Data set on crystals of space group Pm-3m that contain fluorine, with band gap and lattice parameter a

For 6 crystals of space group Pm-3m that contain fluorine, band gap and lattice parameter a were calculated with vdW-DF-cx in SIESTA 5.4.2 and are given in the table.

\begin{tabular}{lrr}
\hline
crystal & band gap (eV) & a (Å) \\
\hline
Na4Br3F & 4.392 & 5.8089 \\
Ca3CdF8 & 5.125 & 5.4325 \\
CaCd3F8 & 3.636 & 5.3985 \\
Ca3MgF8 & 6.567 & 5.3547 \\
Na4BrF3 & 5.148 & 5.2194 \\
CaMg3F8 & 6.216 & 5.1246 \\
\hline
\end{tabular}

A tendency showed between band gap and lattice parameter a: as one rose, the other mostly fell. Na4Br3F and CaCd3F8 did not fit the tendency. Na4Br3F had the larger band gap, 4.392 eV against 3.636 eV, and still the larger lattice parameter a, 5.8089 Å against 5.3985 Å. The largest lattice parameter a was found for Na4Br3F, at 5.8089 Å. The smallest lattice parameter a was that of CaMg3F8, at 5.1246 Å.